## Calculated volume per atom and formation energy of crystals of two elements

This page gives calculated volume per atom and formation energy for 7 crystals of two elements. The calculations were done in GPAW at the PBEsol level.

| crystal | structure | volume per atom (Å³) | formation energy (eV/atom) |
|---|---|---|---|
| CuAu7 | C2/m | 16.7 | 0.00 |
| TiO2 | Pbca | 10.7 | -3.10 |
| GeSn | Pmma | 28.6 | 0.06 |
| Ag5Au3 | Pm | 16.9 | -0.03 |
| MoN | P-62m | 10.6 | -0.38 |
| Ga4Mo | Immm | 17.1 | 0.07 |
| Ge7C | C2/m | 19.9 | 0.28 |

Of all crystals in the table, GeSn has the largest volume per atom (28.6 Å³) and MoN the smallest volume per atom (10.6 Å³). There is a rough trend that the formation energy is higher where the volume per atom is larger. The trend breaks for TiO2 and MoN. TiO2 has a volume per atom of 10.7 Å³ and MoN one of 10.6 Å³, yet the formation energy is -3.10 eV/atom for TiO2 and -0.38 eV/atom for MoN, so lower for TiO2. With a volume per atom of 10.7 Å³ for TiO2 and 10.6 Å³ for MoN, the two are almost equal there, yet the formation energy is -3.10 eV/atom against -0.38 eV/atom.